Calculated density and mean nearest-neighbour distance for crystals of space group P6_3mc

This entry holds the density and mean nearest-neighbour distance of 14 crystals of space group P6_3mc, as calculated with PBEsol in VASP. The mean atomic mass needs no calculation, since it follows from the formula of each crystal.

```
crystal	density (g/cm³)	mean atomic mass (u)	mean nearest-neighbour distance (Å)
Hf2MoC3	9.47	81.49	2.055
Al2CuIr	8.91	77.43	2.495
MgAuAs	8.56	98.73	2.687
TaSiC2	7.95	58.26	1.956
PbS	7.58	119.63	2.886
GaInN2	7.01	53.14	1.980
ZrMoCS	7.01	57.81	2.294
NbSn	6.98	105.81	2.668
NaTlO	6.81	81.12	2.349
TiSn	5.93	83.29	2.699
TiGeC2	4.83	36.13	1.992
RbCdI3	4.73	115.72	3.186
RbCdBr3	4.45	87.52	2.962
RbCdCl3	3.57	60.85	2.808
```

In most pairs of crystals, the one with the higher mean atomic mass also has the larger mean nearest-neighbour distance. Compare Hf2MoC3 and RbCdCl3: mean atomic mass 81.49 u and 60.85 u, mean nearest-neighbour distance 2.055 Å and 2.808 Å. Here the crystal with the higher mean atomic mass has the smaller mean nearest-neighbour distance, against the trend. When one element is replaced by the next one down its group, the mean nearest-neighbour distance goes up every time: RbCdCl3 2.808 Å, RbCdBr3 2.962 Å, RbCdI3 3.186 Å. The mean nearest-neighbour distance is largest for RbCdI3, with 3.186 Å, and smallest for TaSiC2, with 1.956 Å.